### Sheets that contain sulfur: mean nearest-neighbour distance, effective hole mass and layer spacing

The mean nearest-neighbour distance, effective hole mass and layer spacing shown here for 9 sheets that contain sulfur come from rev-vdW-DF2 calculations run in VASP.

\begin{tabular}{lrrrr}
\hline
crystal & form & mean nearest-neighbour distance (Å) & hole mass (mₑ) & layer spacing (Å) \\
\hline
ZnPS3 & 2 layers & 2.1469 & 0.486 & 6.446 \\
SnPS3 & 2 layers & 2.2239 & 0.522 & 6.408 \\
Ga2SeS & 4 layers & 2.4167 & 3.585 & 7.911 \\
Mo2SeS3 & 3 layers & 2.4285 & 0.921 & 6.299 \\
W2TeSe2S & 2 layers & 2.5130 & 0.517 & 6.718 \\
ZrHfSn2S8 & 2 layers & 2.5457 & 0.424 & 5.901 \\
Ge5Sn3Se5S3 & 2 layers & 2.5696 & 0.272 & 11.128 \\
Hf2Se3S & 3 layers & 2.6059 & 0.190 & 6.118 \\
Sn4SeS3 & 2 layers & 2.6610 & 0.243 & 11.382 \\
\hline
\end{tabular}

The table shows a tendency for a larger effective hole mass to go along with a smaller mean nearest-neighbour distance. Mo2SeS3 and ZnPS3 go against this tendency. The effective hole mass of Mo2SeS3 is larger (0.921 mₑ against 0.486 mₑ), but its mean nearest-neighbour distance is larger (2.4285 Å against 2.1469 Å). With 2.6610 Å, Sn4SeS3 has the largest mean nearest-neighbour distance listed, while ZnPS3 has the smallest at 2.1469 Å.